### Calculated density of states near the Fermi level and work function of films that contain ruthenium

Listed are 10 films that contain ruthenium with their density of states near the Fermi level and work function, as calculated by r2SCAN in VASP. Structures relaxed previously with PBEsol were used for these calculations.

```
crystal,crystal structure,film,DOS within 0.2 eV of the Fermi level (states/eV per atom),work function (eV)
NiRuSi2(110),P4/mmm,8.2 Å,0.5,4.7
NiRuGe4(11-20),R-3m,8.1 Å,0.5,4.6
PtRu2(110),C2/m,10.4 Å,1.3,4.6
TaNbRu2(100),P2/m,4.5 Å,0.8,4.5
TiAlNiRu(110),P4mm,10.7 Å,0.4,4.6
NiRuSi4(101),–,"13 Å, Si at the surface",0.3,5.1
Hf3Be2Ru5(110),–,"11 Å, Be at the surface",0.4,4.4
TaRu3(111),Cu3Au type,4.5 Å,1.1,4.7
NiPtRu2(010),Cm,8.0 Å,1.4,4.7
LaRu2Si2(100),I4/mmm,8.4 Å,0.7,4.2
```

- The work function is largest for NiRuSi4(101), with 5.1 eV, and smallest for LaRu2Si2(100), with 4.2 eV.
- Within this set, the density of states near the Fermi level cannot be inferred from the work function, as no clear relation between them is seen.
- The 5 crystals that contain nickel have a mean work function of 4.7 eV, the others one of 4.5 eV.